We calculated the lattice parameter a, density and minimum direct gap of 6 crystals of space group P-43m. The method was r2SCAN+rVV10, and the program was the unnamed code. The results are in the table.

```
crystal,a (Å),density (g/cm³),minimum direct gap (eV)
Be4S3O,4.60,2.528,2.917
Be4Se3O,4.82,4.280,2.129
TaCu3S4,5.45,5.135,2.502
TaCu3Se4,5.61,6.455,2.175
TaCu3Te4,5.90,7.128,1.744
Lu3YNi4Sb4,6.23,9.190,0.325
```

Lattice parameter a and minimum direct gap tended to move in opposite directions. A larger lattice parameter a usually came with a smaller minimum direct gap. An exception appeared with TaCu3S4. Its lattice parameter a of 5.45 Å exceeded the 4.82 Å of Be4Se3O. Its minimum direct gap of 2.502 eV was nonetheless larger than that of Be4Se3O, which was 2.129 eV. Down one group of the periodic table, the minimum direct gap went down step by step: TaCu3S4 2.502 eV, TaCu3Se4 2.175 eV, TaCu3Te4 1.744 eV.